For 13 crystals of space group I-4 that contain nitrogen, the table lists Poisson's ratio, Debye temperature and volume per atom as calculated at the MACE-MPA-0 level in MACE. Note on the table: the mean atomic mass is taken from the formula and is not a calculated quantity.

```
crystal    Poisson's ratio  elastic Debye temperature (K)  mean atomic mass (u)  volume per atom (Å³)
Sc2AlGaN4            0.342                         502.75                  30.3                 12.82
YAlIn2N4             0.331                         396.21                  50.2                 15.09
ScAlIn2N4            0.317                         436.37                  44.7                 14.20
ScAl2InN4            0.310                         558.16                  33.7                 12.66
ScZn2PN4             0.305                         557.43                  32.8                 11.57
Ge5SnN8              0.300                         535.76                  42.4                 12.41
AlNO4                0.290                         522.77                  17.5                 11.34
SiGe5N8              0.282                         629.43                  35.9                 11.43
Zn2InPN4             0.280                         519.41                  41.6                 11.94
Zn2AlPN4             0.273                         634.02                  30.6                 10.68
Zn2GaPN4             0.267                         598.61                  35.9                 10.91
Ga4InN5              0.254                         532.89                  46.4                 12.41
AlGa4N5              0.238                         624.87                  37.6                 11.47
```

Crystals with a higher Poisson's ratio mostly have a larger volume per atom as well. The tendency does not hold for AlNO4 and Ga4InN5. Although AlNO4 has the higher Poisson's ratio, 0.290 compared with 0.254, its volume per atom of 11.34 Å³ is smaller than the 12.41 Å³ of Ga4InN5. The calculations do not establish that each of these crystals can be made, and some of them are purely hypothetical.